**Crystals that contain palladium, calculated formation energy, maximum zone-centre phonon frequency without LO shift and mean nearest-neighbour distance**

The formation energy, maximum zone-centre phonon frequency without LO shift and mean nearest-neighbour distance shown here for 11 crystals that contain palladium are calculated values. SevenNet was used, with SevenNet-l3i5 as the method. The mean atomic mass column is obtained from the formula alone, not from the calculations.

\begin{tabular}{lrrrrr}
\hline
crystal & structure & formation energy (eV/atom) & max. phonon at Γ, no LO shift (cm⁻¹) & mean nearest-neighbour distance (Å) & mean atomic mass (u) \\
\hline
Ni2Pd & P-6m2 & 0.07 & 302.9 & 2.53 & 74.60 \\
Fe7Pd6Pt & P4/mmm & -0.13 & 325.9 & 2.66 & 87.47 \\
In2PdSn & P3m1 & -0.19 & 157.9 & 2.90 & 113.69 \\
Ni2CuPdSn4 & P2/m & -0.26 & 247.0 & 2.62 & 95.27 \\
ZnPd6BBi & P-6 & -0.28 & 424.5 & 2.46 & 102.63 \\
NiPd2Si6 & Immm & -0.29 & 336.2 & 2.38 & 48.89 \\
NiCuPd2Sn4 & C2/m & -0.32 & 215.2 & 2.61 & 101.24 \\
PdRu2Si3 & P4mm & -0.44 & 607.3 & 2.38 & 65.47 \\
Pd4Si3Ge & Pm & -0.52 & 329.4 & 2.48 & 72.82 \\
PdPtSi2 & Pmc2\_1 & -0.61 & 360.9 & 2.46 & 89.42 \\
Ni2Pd3PtSi3 & Amm2 & -0.68 & 381.6 & 2.38 & 79.55 \\
\hline
\end{tabular}

When the crystals are compared by maximum zone-centre phonon frequency without LO shift, those with the higher values are mostly found to have a smaller mean nearest-neighbour distance. This does not hold for every pair. ZnPd6BBi has a higher maximum zone-centre phonon frequency without LO shift than NiPd2Si6 (424.5 cm⁻¹ against 336.2 cm⁻¹), but a larger mean nearest-neighbour distance (2.46 Å against 2.38 Å).